### Mean nearest-neighbour distance and ionisation energy of films that contain lithium

Each of the 17 films that contain lithium in the table was calculated with PBEsol in GPAW, and the columns give the mean nearest-neighbour distance and ionisation energy that came out.

| crystal | crystal structure | film | mean nearest-neighbour distance (Å) | ionisation energy (eV) |
|---|---|---|---|---|
| CsLi2Cl3(110) | Cmcm | 7.3 Å | 2.49 | 6.93 |
| NaLiCl2(110) | P4/mmm | 10.7 Å | 2.58 | 6.75 |
| LiCl(110) | rock salt | 5.4 Å | 2.47 | 6.31 |
| LiC(010) | Immm | 16.9 Å | 1.72 | 6.21 |
| LiI(001) | rock salt | 5.9 Å | 2.79 | 6.13 |
| LiAlS2(11-20) | P3m1 | 9.4 Å | 2.23 | 6.00 |
| Li2LuBiS4(010) | C2/m | 7.7 Å | 2.47 | 5.42 |
| LiInTe2(11-20) | P3m1 | 11.3 Å | 2.70 | 5.38 |
| LiAsSe2(010) | Cc | 8.1 Å | 2.44 | 5.32 |
| LiSbTe2(100) | P-42_1m | 11.0 Å | 2.91 | 4.93 |
| KNaLi2Te2(110) | Pmma | 7.0 Å | 2.86 | 4.45 |
| Li3AuS2(010) | Ibam | 11.2 Å | 2.38 | 4.17 |
| Li3As(111) | Cu3Au type | 4.5 Å | 2.64 | 4.15 |
| Na3LiS4(11-20) | P-6m2 | 8.6 Å | 2.41 | 4.14 |
| Li4PCl(11-20) | R-3m | 10.5 Å | 2.40 | 4.04 |
| Li2AlGa2As(11-20) | P3m1 | 4.3 Å | 2.57 | 3.62 |
| Na2LiBi(10-10) | – | 9 Å, Li at the surface | 2.87 | 3.42 |

The highest ionisation energy belongs to CsLi2Cl3(110) (6.93 eV), the lowest ionisation energy to Na2LiBi(10-10) (3.42 eV). The ionisation energy does not follow the mean nearest-neighbour distance in any clear way across these crystals. For the 4 crystals that contain chlorine, the ionisation energy averages 6.01 eV, compared with 4.87 eV for all the others.